This table contains effective electron mass, minimum optical phonon frequency, shear modulus and elastic constant C11 of 16 crystals that contain zinc. The values come from PBE calculations run in VASP 6.6.1.

| crystal | structure | electron mass (mₑ) | min. optical phonon at Γ (cm⁻¹) | shear modulus (GPa) | C11 (GPa) |
|---|---|---|---|---|---|
| ZnSiN2 | R3m | 0.20 | 165.08 | 90.27 | 313.35 |
| MgSc4ZnO8 | F-43m | 0.55 | 118.40 | 74.29 | 221.01 |
| Mg2ZnCdO4 | R3m | 0.24 | 92.40 | 70.80 | 247.21 |
| ZnSnO3 | R32 | 0.17 | 84.94 | 50.45 | 246.75 |
| ZnAl2Se4 | I-4 | 0.18 | 80.07 | 24.17 | 57.11 |
| MgZnIn4O8 | F-43m | 0.20 | 79.44 | 58.24 | 191.96 |
| ZnIn4CdO8 | F-43m | 0.16 | 77.47 | 49.02 | 176.34 |
| ZnS | wurtzite | 0.17 | 67.00 | 32.49 | 114.49 |
| Zn2BeSeS2 | P3m1 | 0.18 | 57.20 | 34.63 | 116.50 |
| Mg2Zn3CdO6 | P3m1 | 0.21 | 55.19 | 64.60 | 251.08 |
| Mg3Zn2CdO6 | P3m1 | 0.29 | 43.79 | 37.01 | 167.50 |
| Zn5Te3Se2 | I-4m2 | 0.08 | 40.85 | 23.83 | 86.03 |
| Zn3CdSe2S2 | P3m1 | 0.11 | 34.00 | 24.44 | 89.79 |
| ZnGeCl6 | R-3 | 0.54 | 29.34 | 14.09 | 39.27 |
| ZnCd2Te2Se | P3m1 | 0.05 | 28.86 | 16.13 | 65.15 |
| Mg3Zn2CdTe6 | P3m1 | 0.11 | 19.86 | 14.62 | 59.01 |

The shear modulus ranges from 14.09 GPa for ZnGeCl6 to 90.27 GPa for ZnSiN2. A higher elastic constant C11 mostly goes with a higher shear modulus in this table. The tendency does not hold for Mg2Zn3CdO6 compared with MgSc4ZnO8. With elastic constant C11 values of 251.08 GPa and 221.01 GPa, their shear moduli are 64.60 GPa and 74.29 GPa, so the shear modulus of Mg2Zn3CdO6 is lower. Likewise, ZnCd2Te2Se has a higher elastic constant C11 than ZnAl2Se4 (65.15 GPa against 57.11 GPa) and yet a shear modulus that is lower (16.13 GPa against 24.17 GPa). The mean shear modulus is 18.19 GPa among the 3 crystals that contain tellurium and 48.04 GPa among the rest. Whether each of these crystals can actually be made is not established by calculations of this kind, and some are known only on paper.